Below, the band gap and shortest interatomic distance are listed for 8 crystals of three elements. These values were obtained from calculations with PBE in the unnamed code.

| crystal | structure | band gap (eV) | shortest distance (Å) |
|---|---|---|---|
| CsHS | I4/m | 3.44 | 1.365 |
| Na2CO3 | P6_3/mmc | 3.18 | 1.296 |
| ZnIn2O4 | I-4 | 0.88 | 1.996 |
| In3SbTe2 | Immm | 0.00 | 3.050 |
| VPbO3 | P4mm | 0.00 | 1.650 |
| ZrSiO4 | I4_1/amd | 4.61 | 1.639 |
| RhAgO2 | R-3m | 0.45 | 2.056 |
| K2PtC2 | P-3m1 | 0.93 | 1.275 |

The shortest interatomic distance is largest for In3SbTe2 (3.050 Å) and smallest for K2PtC2 (1.275 Å). Where the band gap is larger, the shortest interatomic distance is mostly smaller. This does not hold for ZrSiO4 and K2PtC2. The band gap of ZrSiO4 is larger (4.61 eV against 0.93 eV), but its shortest interatomic distance is larger, at 1.639 Å against 1.275 Å.